We calculated the Fermi velocity and density of 8 crystals of two elements with PBEsol, using VASP. The results are shown in the table below.

| crystal | mean Fermi velocity (×10⁵ m/s) | density (g/cm³) |
|---|---|---|
| TaGa (P6_3/mmc) | 3.81 | 9.7 |
| CuIr (P3m1) | 4.09 | 16.3 |
| Re3N (P-6m2) | 6.03 | 19.6 |
| LiTl (Fd-3m) | 6.32 | 8.2 |
| BiP (WC type) | 8.30 | 8.2 |
| MgCd (WC type) | 11.09 | 5.4 |
| BAs (rock salt) | 12.16 | 5.9 |
| In2Ag (antifluorite) | 12.57 | 7.9 |

Comparing any two crystals in the table, the one with the higher Fermi velocity will usually have the lower density. This is a general pattern rather than a rule without exceptions. We can see an exception when we compare Re3N with TaGa. Re3N has the higher Fermi velocity (6.03 ×10⁵ m/s against 3.81 ×10⁵ m/s), and yet its density of 19.6 g/cm³ is higher than the 9.7 g/cm³ of TaGa. A second exception appears when we compare In2Ag with MgCd. The Fermi velocity of In2Ag is 12.57 ×10⁵ m/s, against 11.09 ×10⁵ m/s for MgCd, yet its density of 7.9 g/cm³ is higher than the 5.4 g/cm³ of MgCd.